# Crystals of the CsCl type that contain silicon: calculated Poisson's ratio and lattice parameter a

For 6 crystals of the CsCl type that contain silicon, the Poisson's ratio and lattice parameter a given below were computed with UPET 0.3.1 at the PET-OMAD-S level.

```
crystal	Poisson's ratio	a (Å)
PtSi	0.460	3.05
PdSi	0.448	3.03
OsSi	0.296	2.93
RuSi	0.302	2.91
MnSi	0.313	2.77
FeSi	0.278	2.73
```

In general, the lattice parameter a is larger where the Poisson's ratio is higher, although the relation is not strict. One departure from the trend concerns MnSi and OsSi: the Poisson's ratio of MnSi is higher (0.313 versus 0.296), yet its lattice parameter a (2.77 Å) is smaller than that of OsSi (2.93 Å). The highest Poisson's ratio in the table, 0.460, belongs to PtSi, and the lowest, 0.278, to FeSi.